**Calculated defect formation energy and density of states near the Fermi level for point defects in crystals that contain niobium**

Below are the defect formation energy and density of states near the Fermi level of 12 point defects in crystals that contain niobium. Each value was computed with PBEsol in VASP.

| crystal | crystal structure | defect | defect formation energy (eV) | DOS within 0.4 eV of the Fermi level (states/eV per atom) |
|---|---|---|---|---|
| TiNbO4 | Pmma | Ti-on-Nb antisite, cell of 24 atoms | −2.105 | 0.57 |
| Nb3Rh | Pm-3n | Nb vacancy, cell of 31 atoms | 2.654 | 0.93 |
| Nb4GaS8 | F-43m | Nb vacancy, cell of 25 atoms | 3.893 | 0.47 |
| Nb | bcc | C interstitial, cell of 33 atoms | −0.963 | 1.13 |
| TiNbSi4 | Amm2 | Ti vacancy, cell of 29 atoms | 2.144 | 0.32 |
| HfTiNb2N4 | Pmm2 | N vacancy (next to 2 Hf, 2 Nb and 2 Ti), cell of 31 atoms | 3.175 | 0.41 |
| TiNbCN | R3m | N vacancy, cell of 27 atoms | 2.125 | 0.37 |
| Nb6AlGa | Pm-3 | Al vacancy, cell of 31 atoms | 4.026 | 1.28 |
| Nb3Bi | Pm-3n | Bi vacancy, cell of 31 atoms | 4.508 | 0.97 |
| TaNbN2 | Pmm2 | Nb-on-Ta antisite (site 2 of 2), cell of 24 atoms | −0.037 | 0.10 |
| Ta2NbN3 | P-62c | Ta-on-Nb antisite, cell of 36 atoms | 0.016 | 0.11 |
| Nb2CN | P-3m1 | Nb vacancy, cell of 35 atoms | 4.098 | 0.36 |

The table shows no clear relation between density of states near the Fermi level and defect formation energy. The Bi vacancy in Nb3Bi has the highest defect formation energy in the table (4.508 eV). The lowest defect formation energy is found for the Ti-on-Nb antisite in TiNbO4 (−2.105 eV).